We calculate the effective hole mass and formation energy of 7 crystals that contain carbon with r2SCAN, using VASP, and collect the results in the table below.

```json
[
  {"crystal": "NaLiB2C2 (P-3m1)", "hole mass (mₑ)": 0.55, "formation energy (eV/atom)": -0.33},
  {"crystal": "LiAlC (half-Heusler)", "hole mass (mₑ)": 0.43, "formation energy (eV/atom)": -0.26},
  {"crystal": "Si4PbC5 (Cm)", "hole mass (mₑ)": 0.61, "formation energy (eV/atom)": 0.08},
  {"crystal": "Cd2AgCCl (P4/mmm)", "hole mass (mₑ)": 0.45, "formation energy (eV/atom)": 0.19},
  {"crystal": "GeC (P6_3mc)", "hole mass (mₑ)": 0.43, "formation energy (eV/atom)": 0.31},
  {"crystal": "In2H2C (I-4m2)", "hole mass (mₑ)": 0.32, "formation energy (eV/atom)": 0.65},
  {"crystal": "SnC7 (P-43m)", "hole mass (mₑ)": 0.35, "formation energy (eV/atom)": 1.35}
]
```

At the top of the range for formation energy stands SnC7 with 1.35 eV/atom. At the bottom stands NaLiB2C2 with -0.33 eV/atom. As a rule, where the formation energy is higher, the effective hole mass is smaller. Compare Cd2AgCCl with LiAlC: Cd2AgCCl has the higher formation energy, 0.19 eV/atom against -0.26 eV/atom, while its effective hole mass of 0.45 mₑ is larger than the 0.43 mₑ of LiAlC.